Table of mean nearest-neighbour distance and density of states near the Fermi level for crystals that contain oxygen

For 11 crystals that contain oxygen, mean nearest-neighbour distance and density of states near the Fermi level were computed at the PBEsol level with VASP, as listed below.

| crystal | structure | mean nearest-neighbour distance (Å) | DOS within 0.2 eV of the Fermi level (states/eV per atom) |
|---|---|---|---|
| CuO | Cmce | 1.96 | 0.759 |
| ScFe2BiO6 | R3 | 1.98 | 0.508 |
| WSiO4 | I-4m2 | 1.82 | 0.468 |
| CoNiO3 | R-3 | 1.87 | 0.435 |
| Sr2IrSnO6 | P4/mmm | 2.15 | 0.397 |
| Ba2ZrMoO6 | Fm-3m | 2.19 | 0.380 |
| BiO2 | rutile | 2.22 | 0.380 |
| V2GaAgO6 | P4/mmm | 2.02 | 0.305 |
| SrHg2CO | P3m1 | 2.33 | 0.230 |
| Zn2AgH3O | P4/mmm | 1.98 | 0.115 |
| Ba2TaPbO6 | P4/mmm | 2.23 | 0.079 |

The density of states near the Fermi level is highest for CuO at 0.759 states/eV per atom and lowest for Ba2TaPbO6 at 0.079 states/eV per atom. The density of states near the Fermi level and the mean nearest-neighbour distance tend to move in opposite directions across the table. Compare Ba2ZrMoO6 with Zn2AgH3O: density of states near the Fermi level 0.380 states/eV per atom and 0.115 states/eV per atom, mean nearest-neighbour distance 2.19 Å and 1.98 Å. Here the higher density of states near the Fermi level comes with the larger mean nearest-neighbour distance. The same holds for CuO and WSiO4. With 0.759 states/eV per atom, CuO has a higher density of states near the Fermi level than WSiO4 at 0.468 states/eV per atom, but its mean nearest-neighbour distance of 1.96 Å is larger than the value of 1.82 Å found for WSiO4.